**Shear modulus and net spin moment per atom of crystals of two elements**

Below are 6 crystals of two elements with their shear modulus and net spin moment per atom. We computed them with PBE, using GPAW.

```
crystal             shear modulus (GPa)  net moment per atom (μB)
Co3Pd (Cu3Au type)                 98.3                      1.40
MnSe (wurtzite)                    13.4                      2.50
CrH2 (fluorite)                   101.2                      0.30
Fe3Sb (Cu3Au type)                 52.6                      1.88
Co3Ru (Cu3Au type)                123.0                      0.90
MnCu3 (Cu3Au type)                 47.4                      1.00
```

Crystals with a higher shear modulus mostly have a smaller net spin moment per atom. Not all crystals follow this. Co3Pd has a higher shear modulus than MnCu3, 98.3 GPa against 47.4 GPa. Its net spin moment per atom, 1.40 μB, is still larger than the 1.00 μB of MnCu3. MnSe has the largest net spin moment per atom, at 2.50 μB. CrH2 has the smallest net spin moment per atom, at 0.30 μB.